**Computed values: bulk modulus, density and Debye temperature of crystals of space group Imm2**

This table holds calculated bulk modulus, density and Debye temperature for 18 crystals of space group Imm2. The method was SevenNet-l3i5, run in SevenNet. Bear in mind that the mean atomic mass is not a computed value. The formula fixes it.

| crystal | mean atomic mass (u) | bulk modulus (GPa) | density (g/cm³) | elastic Debye temperature (K) |
|---|---|---|---|---|
| Ag4Au4Sn | 149 | 98.5 | 13.19 | 115 |
| Pd3Rh5W | 113 | 239.4 | 12.67 | 323 |
| Ge7Sn3 | 86 | 54.2 | 5.33 | 206 |
| Ta4Si7Ge | 83 | 239.3 | 9.35 | 415 |
| Mg2Hg3O5 | 73 | 91.2 | 7.63 | 216 |
| AlB2Sb3 | 69 | 63.5 | 5.22 | 304 |
| ZrHfCrN3 | 61 | 218.5 | 9.11 | 486 |
| ZrHfTiN3 | 60 | 250.6 | 8.84 | 561 |
| HfGa2Cu2SnO8 | 49 | 153.1 | 6.87 | 291 |
| ZrHfTi2VN5 | 49 | 262.1 | 7.70 | 583 |
| YScInN3 | 48 | 164.3 | 6.10 | 532 |
| AlB2As3 | 46 | 75.7 | 4.68 | 400 |
| Mg3Se2S | 44 | 47.0 | 2.84 | 279 |
| TiCoNiSi6 | 37 | 136.1 | 4.39 | 446 |
| NbSi2C3 | 31 | 179.3 | 4.43 | 578 |
| ScAlGaN3 | 31 | 214.6 | 5.07 | 682 |
| AlB2P3 | 24 | 152.3 | 2.84 | 692 |
| AlB2N3 | 15 | 271.0 | 3.40 | 1187 |

Of all the crystals here, AlB2N3 has the highest bulk modulus: 271.0 GPa. At the other end sits Mg3Se2S, with 47.0 GPa. Crystals with a higher bulk modulus tend to have a higher Debye temperature as well. The rule is not strict. Pd3Rh5W is an exception. Its bulk modulus is higher than that of AlB2P3 (239.4 GPa against 152.3 GPa). Yet its Debye temperature is lower: 323 K against 692 K. For the 6 crystals that contain nitrogen, the bulk modulus averages 230.2 GPa. For all the others it averages 127.5 GPa.